The table lists the shear modulus, Debye temperature and volume per atom of 15 crystals of space group C2/m. All values were calculated with PET-MAD-S 1.6 in UPET.

| crystal | shear modulus (GPa) | elastic Debye temperature (K) | volume per atom (Å³) |
|---|---|---|---|
| ZrTi4N5 | 146.9 | 769.2 | 10.1 |
| Nb2AlN3 | 145.1 | 697.2 | 10.0 |
| TiNbN2 | 135.9 | 680.1 | 10.1 |
| YSc4InN6 | 129.6 | 706.0 | 12.1 |
| Sc3In2N5 | 124.8 | 650.1 | 11.8 |
| Zr4Ta3N7 | 110.1 | 479.6 | 11.5 |
| Y6AlInN8 | 93.4 | 546.2 | 13.6 |
| ScBP2 | 67.5 | 607.4 | 14.8 |
| Ta2Cl | 51.2 | 258.6 | 17.2 |
| Ag2Pt3 | 40.3 | 207.9 | 16.1 |
| Ge4Te3Se | 37.2 | 275.8 | 25.6 |
| Zn3CdF8 | 32.4 | 362.5 | 12.3 |
| Pb6TeSe2S3 | 22.2 | 182.4 | 29.3 |
| GeSnBi2Sb2Te8 | 14.2 | 150.3 | 31.6 |
| SnBiSbTe4 | 12.3 | 139.0 | 32.4 |

Where the shear modulus is higher, the volume per atom is usually smaller. An exception is Ta2Cl. Its shear modulus is higher than that of Zn3CdF8 (51.2 GPa against 32.4 GPa), but its volume per atom is larger: 17.2 Å³ against 12.3 Å³.